### Band gap, volume per atom and density of crystals that contain yttrium: Calculated Values

Calculated with revTPSS in VASP, the band gap, volume per atom and density of 13 crystals that contain yttrium are collected in the table below. Unlike the other columns, the mean atomic mass follows directly from the formula.

```
crystal            band gap (eV)  volume per atom (Å³)  mean atomic mass (u)  density (g/cm³)
YTaO4 (P-4m2)               2.38                11.479                    56              8.0
YBi (rock salt)             0.00                30.975                   149              8.0
YIn3N4 (Cmmm)               0.00                13.245                    61              7.7
YSn3 (Cu3Au type)           0.00                24.984                   111              7.4
YSb2 (P6/mmm)               0.00                26.319                   111              7.0
YSc4In3N8 (Pm)              0.99                12.378                    45              6.1
YSb (rock salt)             0.00                29.266                   105              6.0
YS (rock salt)              0.00                20.932                    60              4.8
Y2PS (P4/mmm)               0.00                21.758                    60              4.6
YSi2 (P6/mmm)               0.00                18.703                    48              4.3
Y2ScAlN4 (P-42m)            0.81                15.197                    38              4.2
Y2GaInS6 (P-6m2)            0.50                23.875                    55              3.9
Cs2YAgCl6 (Fm-3m)           3.94                31.059                    68              3.6
```

The volume per atom and the mean atomic mass mostly rise together across the table. Compare Y2GaInS6 with YIn3N4: the volume per atom is 23.875 Å³ against 13.245 Å³, while the mean atomic mass is 55 u against 61 u, so Y2GaInS6 has the lower mean atomic mass despite the larger volume per atom. Y2ScAlN4 is a further exception. Its volume per atom is larger than that of YTaO4 (15.197 Å³ against 11.479 Å³), yet its mean atomic mass is lower than that of YTaO4 (38 u against 56 u).